The table lists the lattice parameter a, density of states near the Fermi level and lattice parameter b of 6 crystals of space group Cmmm that contain tungsten, calculated with PBE in ABINIT 10.8.3. Mean atomic mass: from the formula, not computed.

```
crystal   a (Å)  DOS within 0.2 eV of the Fermi level (states/eV per atom)  mean atomic mass (u)  b (Å)
TaW      3.2389                                                        0.8                   182   4.62
W5Mo     3.1776                                                        0.5                   169   4.50
NbW5     3.1958                                                        0.4                   169   4.52
ReW      3.1419                                                        0.8                   185   4.48
TaW5     3.1991                                                        0.4                   183   4.53
WMo      3.1745                                                        0.5                   140   4.49
```

Sorted by the lattice parameter a, the crystals fall in exactly the same order as sorted by the lattice parameter b, without exception. For TaW the lattice parameter a is 3.2389 Å, the largest lattice parameter a listed. For ReW it is 3.1419 Å, the smallest lattice parameter a listed.